Calculated mean nearest-neighbour distance and density for crystals that contain silicon

For 9 crystals that contain silicon, the mean nearest-neighbour distance and density were calculated with PBE using GPAW, and the results are given below. The mean atomic mass was not calculated with the method above. It follows from the chemical formula.

```
crystal     structure  mean nearest-neighbour distance (Å)  mean atomic mass (u)  density (g/cm³)
ZrTa3Si4         Pmm2                                2.663                    93             9.32
Zr3WSi5Ge3         P2                                2.649                    68             6.89
MoSiGe           Cmmm                                2.641                    66             7.52
HfTiCu2Si4       P4mm                                2.531                    58             6.61
Si7Ge8Sn        P-4m2                                2.450                    56             4.05
GaCuSi          P-43m                                2.482                    54             5.40
SiGe        NiAs type                                2.644                    50             4.54
MnSi            P2_13                                2.287                    42             5.94
Si7Ge              Cm                                2.372                    34             2.68
```

Among these crystals, the mean nearest-neighbour distance is largest for ZrTa3Si4 (2.663 Å) and smallest for MnSi (2.287 Å). Crystals with a higher mean atomic mass mostly have a larger mean nearest-neighbour distance as well. Compared with SiGe, HfTiCu2Si4 has a higher mean atomic mass (58 u against 50 u) but a smaller mean nearest-neighbour distance (2.531 Å against 2.644 Å), which runs against the trend. The densities from PBE are usually slightly too low, because the volumes it gives are slightly larger than measured.